**Calculated substitution energy and distance to the site's neighbours of point defects in crystals that contain mercury**

The table gives calculated values for 6 point defects in crystals that contain mercury. It shows the substitution energy and distance to the site's neighbours. We used PBEsol in CP2K for all of them.

| crystal | crystal structure | defect | substitution energy (eV) | mean distance to neighbours (Å) |
|---|---|---|---|---|
| Hg2TeSe | R3m | Al-doped, cell of 28 atoms | -0.70 | 2.6077 |
| Cu2HgSnSe4 | I-42m | In-doped, cell of 40 atoms | -0.32 | 2.6233 |
| CdHgS2 | P6_3mc | Se-doped, cell of 32 atoms | 0.19 | 2.6359 |
| HgZnTe2 | R3m | Ga-doped, cell of 28 atoms | 0.81 | 2.7897 |
| CdHg4Te5 | I-4m2 | Bi-doped, cell of 30 atoms | 1.35 | 3.0722 |
| Cd3Hg3Te4Se2 | Cm | Sb-doped, cell of 24 atoms | 1.50 | 2.7649 |

In most cases, a higher substitution energy goes with a larger distance to the site's neighbours. There may be exceptions. The trend does not hold for Sb-doped Cd3Hg3Te4Se2 and Ga-doped HgZnTe2. Sb-doped Cd3Hg3Te4Se2 has a substitution energy of 1.50 eV and Ga-doped HgZnTe2 one of 0.81 eV. Still, the distance to the site's neighbours of Sb-doped Cd3Hg3Te4Se2 is smaller: 2.7649 Å against 2.7897 Å. The mean distance to the site's neighbours is 2.6653 Å for the 3 crystals that contain selenium. It is 2.8326 Å for the other crystals. Of all the crystals, Bi-doped CdHg4Te5 has the largest distance to the site's neighbours (3.0722 Å). Al-doped Hg2TeSe has the smallest distance to the site's neighbours (2.6077 Å).